**Computed outward shift of the neighbours and defect formation energy for carbon vacancies**

The outward shift of the neighbours and defect formation energy of the 10 carbon vacancies in the following table are calculated values, obtained with PBEsol as implemented in VASP 6.6.1.

| crystal | crystal structure | defect | mean outward shift of neighbours (Å) | defect formation energy (eV) |
|---|---|---|---|---|
| W4MoC5 | Cm | C vacancy (site 4 of 5), cell of 29 atoms | 0.02 | 2.751 |
| Zr4TiC5 | C2/m | C vacancy (next to 1 Ti and 5 Zr), cell of 29 atoms | 0.09 | 0.971 |
| Zr2CN | R-3m | C vacancy, cell of 27 atoms | 0.09 | 1.503 |
| TaNbCN | R3m | C vacancy, cell of 27 atoms | −0.02 | 1.031 |
| Ta4NbC5 | R-3m | C vacancy (site 1 of 3), cell of 39 atoms | 0.05 | 0.497 |
| Sc2CS | R3m | C vacancy, cell of 27 atoms | 0.14 | 0.579 |
| ZrNbCN | P4/mmm | C vacancy, +3.6% biaxial strain in the (001) plane, cell of 31 atoms | 0.13 | 0.008 |
| Zr2TaC | P6_3/mmc | C vacancy, cell of 31 atoms | 0.05 | 2.018 |
| HfSiC2 | P3m1 | C vacancy (site 2 of 6), cell of 35 atoms | 0.04 | 1.935 |
| KLaC4 | C2 | C vacancy (5-fold site), cell of 23 atoms | −0.30 | 2.345 |

- At one end of the range stands the C vacancy in W4MoC5, whose defect formation energy of 2.751 eV is the highest in the table, and at the other end the C vacancy in ZrNbCN, with 0.008 eV.
- The defect formation energy and the outward shift of the neighbours tend to move in opposite directions: where the defect formation energy is higher, the outward shift of the neighbours is mostly smaller.
- This is not without exceptions. The C vacancy in Zr2TaC, whose defect formation energy of 2.018 eV is higher than that of the C vacancy in TaNbCN (1.031 eV), has an outward shift of the neighbours of 0.05 Å, which is larger than the −0.02 Å of the C vacancy in TaNbCN.

Each defect is taken as neutral, and its energy is referred to the pure elements as the source and sink of atoms.